## Calculated volume per atom, Grüneisen parameter, Young's modulus and entropy at 298 K of crystals that contain hafnium

Using UPET 0.3.1, we computed the volume per atom, Grüneisen parameter, Young's modulus and entropy at 298 K of 8 crystals that contain hafnium at the PET-OMAD-S level. The results are listed in the table.

<table>
<tr><th>crystal</th><th>structure</th><th>volume per atom (Å³)</th><th>Grüneisen parameter at 300 K</th><th>Young's modulus (GPa)</th><th>entropy at 298 K (J/(K·mol of atoms))</th></tr>
<tr><td>HfAlCu2</td><td>Heusler</td><td>14.5</td><td>1.847</td><td>115.3</td><td>35.05</td></tr>
<tr><td>Hf2TiC3</td><td>P-3m1</td><td>11.5</td><td>1.776</td><td>404.3</td><td>17.96</td></tr>
<tr><td>HfC</td><td>rock salt</td><td>12.2</td><td>1.740</td><td>388.8</td><td>20.80</td></tr>
<tr><td>HfRu</td><td>CsCl type</td><td>16.5</td><td>1.659</td><td>252.8</td><td>34.00</td></tr>
<tr><td>HfPtRuSi2</td><td>I-4m2</td><td>15.2</td><td>1.631</td><td>241.3</td><td>30.08</td></tr>
<tr><td>Hf3AlB8</td><td>P6/mmm</td><td>9.5</td><td>1.435</td><td>424.8</td><td>14.53</td></tr>
<tr><td>HfSiS</td><td>P4/nmm</td><td>16.2</td><td>1.395</td><td>215.1</td><td>25.68</td></tr>
<tr><td>HfMo2</td><td>cubic Laves</td><td>17.5</td><td>1.247</td><td>130.0</td><td>34.21</td></tr>
</table>

For the majority of entries, a crystal whose entropy at 298 K is higher than that of another also has a larger volume per atom. Comparing HfAlCu2 and HfRu shows a deviation from this behaviour, since HfAlCu2 combines a higher entropy at 298 K (35.05 J/(K·mol of atoms) against 34.00 J/(K·mol of atoms)) with a volume per atom that is smaller (14.5 Å³ against 16.5 Å³). With a volume per atom of 17.5 Å³, HfMo2 stands at the upper end of the range, while Hf3AlB8, at 9.5 Å³, marks the lower end.